Calculated minimum optical phonon frequency, transverse speed of sound, elastic constant C13 and density for a set of crystals of space group R3m

I calculated the minimum optical phonon frequency, transverse speed of sound, elastic constant C13 and density of 8 crystals of space group R3m with PET-OMAD-S in UPET. The results are in the table.

```
crystal     min. optical phonon at Γ (cm⁻¹)  transverse speed of sound (km/s)  C13 (GPa)  density (g/cm³)
TiWCN                                   194                             3.933        202           10.836
Cd2SnPb2S5                               39                             1.948         51            6.702
B2SbAs                                  103                             3.783         48            5.771
Ga3InSb3N                                47                             1.885         47            5.968
B5Sb4As                                  60                             3.445         47            6.027
GaAl3As4                                 50                             2.981         34            4.089
GeSe                                     95                             2.149         29            5.718
Cd2PCl                                   31                             1.587         13            4.433
```

In most cases, the crystal with the higher density also has the higher elastic constant C13. Not every pair follows the tendency. B5Sb4As has a higher density than B2SbAs (6.027 g/cm³ against 5.771 g/cm³), yet its elastic constant C13 of 47 GPa is lower than the 48 GPa of B2SbAs. The density ranges from 4.089 g/cm³ for GaAl3As4 to 10.836 g/cm³ for TiWCN.